**Computed net spin moment per atom, density of states near the Fermi level and work function for films with (0001) faces**

This report covers 11 films with (0001) faces. Their net spin moment per atom, density of states near the Fermi level and work function were obtained from PBEsol calculations carried out in VASP and are given in the following table.

```
crystal         crystal structure                     film  net moment per atom (μB)  DOS within 0.2 eV of the Fermi level (states/eV per atom)  work function (eV)
VAl3O6(0001)                    –    9 Å, V at the surface                     0.200                                                      0.510                 3.4
Co3Mo(0001)              P6_3/mmc                    4.0 Å                     0.486                                                      1.280                 5.1
NiPt2(0001)                     –  13 Å, Pt at the surface                     0.502                                                      1.506                 5.5
Ni(0001)                     R-3m                   12.0 Å                     0.647                                                      1.856                 5.2
LiFe6Ge4(0001)               R-3m                   19.1 Å                     0.888                                                      0.755                 4.9
CoNi2(0001)                     –  12 Å, Ni at the surface                     1.008                                                      1.295                 5.0
Co2Ni3(0001)                    –  10 Å, Co at the surface                     1.085                                                      1.390                 5.3
Li2Mn(0001)                     –  15 Å, Mn at the surface                     1.407                                                      0.695                 3.7
Fe3Sn(0001)              P6_3/mmc                    8.5 Å                     1.683                                                      0.753                 4.6
GaFe3(0001)              P6_3/mmc                    8.2 Å                     1.741                                                      0.825                 5.0
FeCo2(0001)                 P-3m1                   12.1 Å                     1.928                                                      1.291                 5.2
```

The work function ranges from 3.4 eV for VAl3O6(0001) to 5.5 eV for NiPt2(0001). Where the work function is larger, the density of states near the Fermi level is usually higher too. Co3Mo(0001) and CoNi2(0001) form an exception: the larger work function belongs to Co3Mo(0001) (5.1 eV, compared with 5.0 eV), whereas its density of states near the Fermi level (1.280 states/eV per atom) is lower than that of CoNi2(0001) (1.295 states/eV per atom). Averaged over the 4 crystals that contain nickel, the work function is 5.2 eV. For the remaining crystals the mean is 4.6 eV.